## Formation energy and density in crystals of space group C2/m

This entry lists 13 crystals of space group C2/m together with their formation energy and density, which I obtained from r2SCAN calculations in the unnamed code.

```
crystal     formation energy (eV/atom)  density (g/cm³)
ThCN                             -1.18              8.4
TaZn2N3                          -0.49              9.4
In3Cu2                            0.13              8.1
Sc2Sn2O7                         -2.61              4.6
TaV2MoC4                         -0.45              9.0
RbK5F6                           -2.91              2.8
Ti5SnN6                          -1.38              6.1
HfNb2WO8                         -2.73              7.9
InAgO                            -0.40              6.7
AlGaW2B2                         -0.24             11.6
Mg2GeSnO6                        -2.17              5.6
Mg2CdHg3O6                       -1.40              8.3
Sc5In2N7                         -1.52              5.6
```

- Of all entries, In3Cu2 comes out with the highest formation energy (0.13 eV/atom), while RbK5F6 has the lowest (-2.91 eV/atom).
- I see the formation energy and the density rising together in most cases: a crystal with a higher formation energy usually has a higher density.
- An exception I find is In3Cu2, whose formation energy (0.13 eV/atom) is higher than that of TaZn2N3 (-0.49 eV/atom) while its density (8.1 g/cm³) is lower than that of TaZn2N3 (9.4 g/cm³).
- For the 3 entries that contain indium, the mean formation energy comes to -0.60 eV/atom, compared with -1.56 eV/atom for all others.